# Selected point defects in crystals that contain titanium: calculated change in volume per atom and distance to the site's neighbours

Listed below are 9 point defects in crystals that contain titanium with their change in volume per atom and distance to the site's neighbours. All values were computed with MACE-MPA-0 using MACE.

| crystal | crystal structure | defect | change in volume (%) | mean distance to neighbours (Å) |
|---|---|---|---|---|
| Zr2Hf2TiN5 | R-3m | 20% B | 3.95 | 2.3593 |
| Ti2N | I4_1/amd | P-doped, cell of 30 atoms | 3.09 | 2.2846 |
| Ba2TiSnO6 | P4mm | 8.33% F | 2.88 | 2.2725 |
| Ba2SrTi3O9 | Pmm2 | 8.33% Ta | 0.97 | 1.9922 |
| TiMoN2 | P-6m2 | 11.1% Nb | 0.82 | 2.1990 |
| Ti3Ir2W3 | Pmm2 | 8.33% Ta | 0.59 | 2.9051 |
| ZrTi2N3 | Immm | 10% Mn | 0.19 | 2.2094 |
| TiNbRu2 | P4/mmm | Co-doped, cell of 32 atoms | −0.42 | 2.6729 |
| TiNbO4 | Imm2 | 25% N | −1.07 | 1.9907 |

Within this set, the distance to the site's neighbours gives no useful indication of the change in volume per atom. Zr2Hf2TiN5 with 20% B has the largest change in volume per atom in the table, 3.95 %. The smallest is that of TiNbO4 with 25% N, −1.07 %. Pair with matching distance to the site's neighbours but differing change in volume per atom: Ba2SrTi3O9 with 8.33% Ta (1.9922 Å, 0.97 %) and TiNbO4 with 25% N (1.9907 Å, −1.07 %).